Band gaps for crystals of two elements

The data set covers 11 crystals of two elements. Their band gaps are computed values, from LDA calculations run in Quantum ESPRESSO 7.5. Before these calculations, all geometries had been optimised using r2SCAN+D3(BJ). Please note that the mean atomic mass is fixed by the formula alone and is not one of the calculated quantities.

| crystal | structure | mean atomic mass (u) | band gap (eV) |
|---|---|---|---|
| SiS2 | Ibam | 31 | 2.5 |
| Ca2N | R-3m | 31 | 0.0 |
| Se5S | P1 | 71 | 1.0 |
| ZnSe | wurtzite | 72 | 1.1 |
| TaS2 | R-3m | 82 | 0.0 |
| In2Se3 | R-3m | 93 | 0.0 |
| SeI2 | rutile | 111 | 0.8 |
| NbTe2 | CdI2 type | 116 | 0.0 |
| Tl2O | R-3m | 142 | 0.5 |
| HfTe2 | R-3m | 145 | 0.0 |
| HgI | I4/mmm | 164 | 1.3 |

There is no discernible trend connecting band gap with mean atomic mass in this set. The 3 crystals that contain sulfur have a mean band gap of 1.2 eV. For the remaining entries the mean is 0.5 eV.